# Mean nearest-neighbour distances of crystals that contain tantalum: calculated values

Listed below are 9 crystals that contain tantalum with their mean nearest-neighbour distances, calculated in SIESTA 5.4.2 at the PBEsol level. The mean atomic mass requires no calculation. It is fixed by the formula.

<table>
<tr><th>crystal</th><th>mean atomic mass (u)</th><th>mean nearest-neighbour distance (Å)</th></tr>
<tr><td>TaNbWMo3 (Cmm2)</td><td>124.26</td><td>2.731</td></tr>
<tr><td>TaRh3 (Cu3Au type)</td><td>122.42</td><td>2.722</td></tr>
<tr><td>TaV (P4/mmm)</td><td>115.95</td><td>2.690</td></tr>
<tr><td>HfTiTa2Si4 (Pmm2)</td><td>87.57</td><td>2.677</td></tr>
<tr><td>Ta4Al3 (P6/mmm)</td><td>114.96</td><td>2.632</td></tr>
<tr><td>TaAl7CuMo2 (Cm)</td><td>56.84</td><td>2.622</td></tr>
<tr><td>TaCrP8 (C2)</td><td>48.07</td><td>2.244</td></tr>
<tr><td>NaTaO3 (R3c)</td><td>50.39</td><td>2.055</td></tr>
<tr><td>TaNbO5 (C2/m)</td><td>50.55</td><td>1.929</td></tr>
</table>

The mean nearest-neighbour distance is largest for TaNbWMo3, at 2.731 Å, and smallest for TaNbO5, at 1.929 Å. Across the table, the mean atomic mass mostly increases with the mean nearest-neighbour distance. Compared with TaNbO5, TaCrP8 has a larger mean nearest-neighbour distance (2.244 Å against 1.929 Å) but a mean atomic mass that is lower (48.07 u against 50.55 u). This pair runs against the tendency. Ta4Al3 and TaAl7CuMo2 have nearly the same mean nearest-neighbour distance (2.632 Å and 2.622 Å) but clearly different mean atomic masses (114.96 u and 56.84 u).